## Data on mean nearest-neighbour distance and surface energy for films that contain titanium

For each of 8 films that contain titanium, the table gives mean nearest-neighbour distance and surface energy. The values come from calculations with PET-OMAD-S+D3(BJ), carried out in UPET 0.3.1.

| crystal | crystal structure | film | mean nearest-neighbour distance (Å) | surface energy (J/m²) |
|---|---|---|---|---|
| TiSi3C4(11-20) | P3m1 | 7.8 Å | 1.8468 | 2.82 |
| TiSiC2(11-20) | P3m1 | 8.0 Å | 1.8864 | 2.55 |
| HfTiO4(010) | P2_12_12 | 5.1 Å | 1.8529 | 1.54 |
| Sr2HfTiO6(100) | I4/m | 5.6 Å | 2.0038 | 1.48 |
| SrCaTi2O6(100) | I-42m | 5.4 Å | 1.9404 | 1.39 |
| La2MgTiO6(010) | P2_1/c | 8.4 Å | 2.0142 | 1.36 |
| TiO2(110) | rutile | 13.1 Å | 1.8569 | 0.96 |
| TiCu4S4(001) | I-42m | 10.5 Å | 2.2609 | 0.70 |

Of all entries, TiSi3C4(11-20) has the highest surface energy, 2.82 J/m², and TiCu4S4(001) the lowest surface energy, 0.70 J/m². A higher surface energy mostly goes with a smaller mean nearest-neighbour distance in this set. Against the trend, Sr2HfTiO6(100), although its surface energy (1.48 J/m²) is higher than that of TiO2(110) (0.96 J/m²), has a mean nearest-neighbour distance of 2.0038 Å, which is larger than the 1.8569 Å of TiO2(110). The 5 crystals that contain oxygen have a mean surface energy of 1.35 J/m², the remaining ones a mean of 2.02 J/m².